**Computed density and volume per atom for crystals of three elements**

The values in the table below are the density and volume per atom of 6 crystals of three elements, calculated with r2SCAN using the unnamed plane-wave code. The mean atomic mass follows from the formula of each crystal and is not one of the calculated results.

```
crystal   structure  mean atomic mass (u)  density (g/cm³)  volume per atom (Å³)
TiAl2Cu        P3m1                 41.34             4.58                14.994
TaSbO5         Cmmm                 54.67             4.93                18.399
CaMg2S3       P-3m1                 30.81             2.64                19.357
Ti2NbGe6       C222                 69.38             7.25                15.892
ZnGeO3         C2/m                 37.20             5.90                10.464
Nb4V2C3       P-3m1                 56.62             7.20                13.058
```

The density and the mean atomic mass broadly go together here, so that a higher density usually comes with a higher mean atomic mass. ZnGeO3 and TiAl2Cu go against the trend. With a density of 5.90 g/cm³, ZnGeO3 lies above TiAl2Cu at 4.58 g/cm³, while its mean atomic mass is lower, at 37.20 u against 41.34 u.

TiAl2Cu has the heavier atoms, yet it is less dense than ZnGeO3. This follows from its larger volume per atom, 14.994 Å³ against 10.464 Å³, since density is simply mean atomic mass over volume per atom. The highest density belongs to Ti2NbGe6 and the lowest density belongs to CaMg2S3, with values of 7.25 g/cm³ and 2.64 g/cm³.